# Band gaps across crystals that contain thallium

We calculate the band gaps of 11 crystals that contain thallium with HSE06, running VASP, and collect the results in this table. We take the crystal structures from relaxations carried out with PBEsol. The formula alone fixes the mean atomic mass, so this column is not a calculated result.

```
crystal	mean atomic mass (u)	band gap (eV)
InTlBi2 (P3m1)	184.3	0.00
TlMo3Te3 (P6_3/m)	125.0	0.00
Tl2SiSe3 (P-1)	112.3	2.02
Ga4Tl4TeSe2S5 (Pm)	96.4	0.99
CsTiTlBr6 (P3m1)	96.1	2.68
CsRbTl2BrCl5 (Imm2)	88.4	1.33
K2ScTlBr6 (Fm-3m)	80.7	3.83
KTl2AsO4 (I-42m)	73.3	1.36
TlHClF (Ima2)	65.0	3.75
Rb2ScTlCl6 (Fm-3m)	63.3	4.40
TlCu7O4 (C2/m)	59.4	1.58
```

The band gap and the mean atomic mass tend to move in opposite directions: a larger band gap usually comes with a lower mean atomic mass. K2ScTlBr6 and TlCu7O4 run against this tendency: K2ScTlBr6 has the larger band gap (3.83 eV against 1.58 eV), yet its mean atomic mass is higher (80.7 u against 59.4 u).

The tendency likewise fails for Tl2SiSe3 and CsRbTl2BrCl5. With 2.02 eV, the band gap of Tl2SiSe3 is larger than the 1.33 eV of CsRbTl2BrCl5, while the mean atomic mass of Tl2SiSe3 is higher, at 112.3 u against 88.4 u. For the 3 crystals that contain chlorine, the band gap averages 3.16 eV, compared with 1.56 eV for the rest.